## Table of mean nearest-neighbour distance and surface energy for films with (001) faces that contain sulfur

The table below lists the mean nearest-neighbour distance and surface energy of 11 films with (001) faces that contain sulfur, as calculated with SevenNet-l3i5 in SevenNet 0.13.0.

\begin{tabular}{lrrrr}
\hline
crystal & crystal structure & film & mean nearest-neighbour distance (Å) & surface energy (J/m²) \\
\hline
Pd4S(001) & P-42\_1c & 11.1 Å & 2.30 & 1.04 \\
MnS2(001) & Pa-3 & 10.9 Å & 2.30 & 0.73 \\
NbS2(001) & rutile & 6.6 Å & 2.35 & 0.69 \\
CoSbS(001) & P2\_13 & 8.8 Å & 2.33 & 0.59 \\
LuS(001) & rock salt & 15.9 Å & 2.64 & 0.52 \\
CaSO4(001) & Cmcm & 10.5 Å & 1.63 & 0.33 \\
V4GaS8(001) & F-43m & 9.6 Å & 2.29 & 0.28 \\
MnS(001) & rock salt & 20.4 Å & 2.54 & 0.22 \\
BaAg2SnS4(001) & I222 & 12.5 Å & 2.54 & 0.17 \\
CuS2(001) & Pa-3 & 11.6 Å & 2.17 & 0.14 \\
S(001) & Cmmm & 7.7 Å & 2.24 & -0.25 \\
\hline
\end{tabular}

Of the crystals listed, Pd4S(001) has the highest surface energy, 1.04 J/m², and S(001) the lowest, −0.25 J/m². For this set, the mean nearest-neighbour distance and the surface energy appear to be unrelated. Pd4S(001) and V4GaS8(001) have nearly the same mean nearest-neighbour distance (2.30 Å and 2.29 Å) but clearly different surface energies: 1.04 J/m² and 0.28 J/m².